Band gap, volume per atom and formation energy computed for crystals that contain oxygen

This table lists the band gap, volume per atom and formation energy of 9 crystals that contain oxygen, calculated with r2SCAN+rVV10 in the unnamed plane-wave code. The mean atomic mass is not a calculated result. It follows directly from the chemical formula.

| crystal | mean atomic mass (u) | band gap (eV) | volume per atom (Å³) | formation energy (eV/atom) |
|---|---|---|---|---|
| TaVO5 (Cmmm) | 44.56 | 0.0 | 17.01 | -2.5198 |
| Ir3SnO8 (Immm) | 68.61 | 0.0 | 10.93 | -1.1655 |
| Li2TiWO6 (P4/m) | 34.16 | 1.9 | 10.48 | -2.6008 |
| LiNbO3 (R-3) | 29.57 | 4.4 | 10.97 | -2.7997 |
| CaMgCo4O8 (Amm2) | 30.58 | 1.0 | 8.90 | -1.8107 |
| CdCuPb2O4 (I4mm) | 81.79 | 0.0 | 16.63 | -0.9565 |
| CuSn3O4 (Pmm2) | 60.46 | 0.0 | 16.80 | -1.1846 |
| Sr2HfTiO6 (P4/mmm) | 49.76 | 2.9 | 12.84 | -3.5886 |
| Cu4SiGeSn2O12 (R3) | 39.22 | 0.0 | 9.94 | -1.4723 |

A higher formation energy goes, for most of the crystals, with a smaller band gap. One case that departs from this is LiNbO3, whose formation energy of -2.7997 eV/atom exceeds the -3.5886 eV/atom of Sr2HfTiO6, while its band gap of 4.4 eV is larger than the 2.9 eV of Sr2HfTiO6. Calculations of this kind do not show whether all of these crystals can be made. Some of them exist only on paper.